The table below summarises the distance to the site's neighbours, change in volume per atom and substitution energy of 14 chlorine-doped crystals. All values were obtained from MACE-MPA-0 calculations performed in MACE.

| crystal | crystal structure | defect | mean distance to neighbours (Å) | change in volume (%) | substitution energy (eV) |
|---|---|---|---|---|---|
| Sn3PbTe4 | Cmmm | Cl-doped, cell of 32 atoms | 3.265 | 0.156 | -0.77 |
| In2Ag2Se3S | C2 | Cl-doped, cell of 32 atoms | 3.025 | 1.934 | -0.33 |
| MgSe | wurtzite | Cl-doped, cell of 36 atoms | 2.788 | -0.644 | 0.05 |
| Ge | P6_3/mmc | Cl-doped, cell of 72 atoms | 2.767 | 0.683 | 1.21 |
| ThN | rock salt | Cl-doped, cell of 32 atoms | 2.739 | 1.722 | 1.66 |
| Zr2AlC | P6_3/mmc | Cl-doped, cell of 32 atoms | 2.498 | 1.856 | 1.30 |
| Hf3AlN | Cmcm | Cl-doped, cell of 30 atoms | 2.479 | 3.058 | 3.77 |
| Zn5CdO6 | P3m1 | Cl-doped, cell of 36 atoms | 2.446 | 3.558 | 1.77 |
| Sr2ZrTiO6 | I4/m | Cl-doped, cell of 40 atoms | 2.424 | 2.693 | 2.91 |
| Ga2S3 | Cc | Cl-doped, cell of 30 atoms | 2.393 | -0.303 | -0.67 |
| BaTiO3 | Cmm2 | Cl-doped, +2.4% biaxial strain in the (110) plane, cell of 30 atoms | 2.390 | 2.283 | 2.40 |
| AlN | wurtzite | Cl-doped, cell of 72 atoms | 2.314 | 2.241 | 3.10 |
| TiSiO4 | Cmmm | Cl-doped, cell of 24 atoms | 2.223 | 4.060 | 4.25 |
| RhIr3O8 | Cmmm | Cl-doped, cell of 24 atoms | 2.215 | 3.800 | 2.36 |

On the whole, the data show a positive tendency, with a larger change in volume per atom mostly found alongside a higher substitution energy. Comparing Cl-doped AlN with Cl-doped Zn5CdO6 illustrates a departure from the trend. With a substitution energy of 3.10 eV against 1.77 eV, Cl-doped AlN might be expected to follow the pattern, yet its change in volume per atom of 2.241 % is smaller than the 3.558 % found for Cl-doped Zn5CdO6. Likewise, Cl-doped MgSe exceeds Cl-doped Sn3PbTe4 in substitution energy, with a higher value of 0.05 eV against -0.77 eV, whilst its change in volume per atom of -0.644 % is smaller than the 0.156 % obtained for Cl-doped Sn3PbTe4. Averaged over the 5 crystals that contain oxygen, the change in volume per atom is 3.279 %. For the other crystals the mean is 1.189 %. All defects are treated as neutral, and their energies refer to atoms exchanged with the pure elements.